## Values of surface energy, density of states near the Fermi level and mean nearest-neighbour distance for films with (001) faces

Each row holds one of 8 films with (001) faces. The columns give surface energy, density of states near the Fermi level and mean nearest-neighbour distance. The values come from calculations with PBEsol in the unnamed plane-wave code.

\begin{tabular}{lrrrrr}
\hline
crystal & crystal structure & film & surface energy (J/m²) & DOS within 0.2 eV of the Fermi level (states/eV per atom) & mean nearest-neighbour distance (Å) \\
\hline
LaC2(001) & I4/mmm & 13.1 Å & 0.90 & 0.33 & 1.7095 \\
TiN(001) & rock salt & 14.7 Å & 1.55 & 0.45 & 2.0646 \\
Ni2RuSi6(001) & Immm & 5.8 Å & 1.86 & 0.48 & 2.3007 \\
ZrNi4As2(001) & P4\_2/mnm & 9.3 Å & 1.90 & 0.82 & 2.3707 \\
Mg2ZnSi2(001) & P2/c & 16.7 Å & 0.83 & 0.23 & 2.5572 \\
NbPt8(001) & I4/mmm & 5.9 Å & 2.49 & 0.97 & 2.6997 \\
Pd(001) & fcc & 9.7 Å & 1.91 & 2.04 & 2.7213 \\
Nb2W(001) & I4/mmm & 14.6 Å & 2.81 & 1.10 & 2.7428 \\
\hline
\end{tabular}

Crystals with a higher surface energy mostly have a higher density of states near the Fermi level as well. The rule has exceptions. Compare NbPt8(001) with Pd(001). The surface energy of NbPt8(001) is higher: 2.49 J/m² against 1.91 J/m². The density of states near the Fermi level of NbPt8(001) is lower: 0.97 states/eV per atom against 2.04 states/eV per atom. Of the crystals in the table, Pd(001) has the highest density of states near the Fermi level, at 2.04 states/eV per atom. The lowest density of states near the Fermi level belongs to Mg2ZnSi2(001), at 0.23 states/eV per atom. Compare ZrNi4As2(001) and Pd(001). Their surface energy is almost equal: 1.90 J/m² and 1.91 J/m². Their density of states near the Fermi level is not: 0.82 states/eV per atom and 2.04 states/eV per atom.